Using SevenNet-l3i5 calculations run in SevenNet, the bulk modulus, minimum optical phonon frequency and Debye temperature were determined for 13 crystals of space group P3m1. The results are shown below.

| crystal | bulk modulus (GPa) | min. optical phonon at Γ (cm⁻¹) | elastic Debye temperature (K) |
|---|---|---|---|
| ZrHfSiN3 | 227 | 112.3 | 524 |
| Ti3V3Si2C4 | 200 | 67.0 | 641 |
| CoCuRhIr | 197 | 59.1 | 290 |
| TaNbSi3C5 | 193 | 61.1 | 511 |
| Ti3Ta3Al2C4 | 184 | 39.6 | 456 |
| ZnSiN2 | 180 | 165.8 | 622 |
| Hf3Al2W3C4 | 169 | 24.8 | 269 |
| AlGa3In2N6 | 153 | 53.6 | 494 |
| Al3CuAg | 85 | 78.4 | 239 |
| Ga3AsP2 | 67 | 63.6 | 339 |
| Ga2InAs2N | 63 | 32.0 | 180 |
| Zn3TeSeS | 53 | 26.0 | 222 |
| MgCd5Se3S3 | 49 | 23.5 | 203 |

- Among all entries, the highest Debye temperature is found for Ti3V3Si2C4 and the lowest Debye temperature for Ga2InAs2N, with values of 641 K and 180 K respectively.
- In these crystals, a higher Debye temperature generally goes along with a higher bulk modulus.
- The trend does not hold for every pair. For ZnSiN2 the Debye temperature is 622 K, higher than the 290 K of CoCuRhIr, but the bulk modulus of ZnSiN2 is 180 GPa, which is lower than the 197 GPa found for CoCuRhIr.
- Separating the table into the 4 crystals that contain silicon and the rest gives mean values of the Debye temperature of 574 K and 299 K respectively.